Calculations with PBEsol in VASP gave formation energy, density and mean nearest-neighbour distance for 18 crystals that contain cobalt. The table collects the results. The mean atomic mass is taken from the formula, not from the calculations.

| crystal | structure | formation energy (eV/atom) | density (g/cm³) | mean nearest-neighbour distance (Å) | mean atomic mass (u) |
|---|---|---|---|---|---|
| Al6CoCu2 | P-3m1 | -0.223 | 4.17 | 2.42 | 39 |
| Co2Ru3Si10 | I4/mmm | -0.425 | 5.62 | 2.36 | 47 |
| NbAl2Co | I-4m2 | -0.231 | 6.04 | 2.69 | 51 |
| Al3CoCu3 | R3m | -0.135 | 6.21 | 2.51 | 47 |
| Al8CoNi4Pt | P2/m | -0.669 | 6.30 | 2.42 | 50 |
| SrZrCo2O6 | P4/mmm | -2.012 | 6.54 | 1.98 | 39 |
| Al6Co5Pd | C2/m | -0.635 | 6.62 | 2.45 | 47 |
| KIn9CoNi | P-6m2 | -0.130 | 7.11 | 2.77 | 99 |
| Al4CoNiRh2 | I4mm | -0.832 | 7.20 | 2.52 | 54 |
| Al6CoAg4Pt | P4/mmm | -0.294 | 7.88 | 2.66 | 71 |
| CoNi2PtSi2Ge2 | Pm | -0.493 | 9.04 | 2.31 | 72 |
| Co3Ni | P2/m | -0.008 | 9.45 | 2.42 | 59 |
| TaCoSi2 | Pmmm | -0.306 | 9.50 | 2.58 | 74 |
| Fe3Co | Pmm2 | 0.027 | 9.59 | 2.38 | 57 |
| TiTa2Co9 | R3m | -0.276 | 11.46 | 2.45 | 78 |
| CoReP | Pnma | -0.439 | 13.19 | 2.21 | 92 |
| NbCoIrRu | Pmmm | -0.340 | 13.65 | 2.66 | 111 |
| CoW7 | Cmmm | 0.122 | 18.41 | 2.68 | 168 |

Where the mean atomic mass is higher, the density is usually higher too. One exception is KIn9CoNi. Its mean atomic mass of 99 u exceeds the 57 u of Fe3Co. Its density, 7.11 g/cm³, is nevertheless lower than the 9.59 g/cm³ of Fe3Co. Density is mean atomic mass over volume per atom. The atoms of KIn9CoNi are heavier than those of Fe3Co. They also take up more room, 23.17 Å³ against 9.80 Å³. The larger volume makes KIn9CoNi the less dense of the two. The tendency also fails for NbAl2Co and SrZrCo2O6. NbAl2Co has the higher mean atomic mass, with 51 u compared with 39 u. Its density of 6.04 g/cm³ is nonetheless lower than the value of 6.54 g/cm³ for SrZrCo2O6. NbAl2Co has heavier atoms than SrZrCo2O6. Its density is nevertheless lower. The extra room per atom accounts for this, with 14.15 Å³ for NbAl2Co and 9.97 Å³ for SrZrCo2O6. Mass per atom divided by volume per atom gives the density. Of the crystals in the table, CoW7 has the highest density, at 18.41 g/cm³. The lowest density belongs to Al6CoCu2, at 4.17 g/cm³.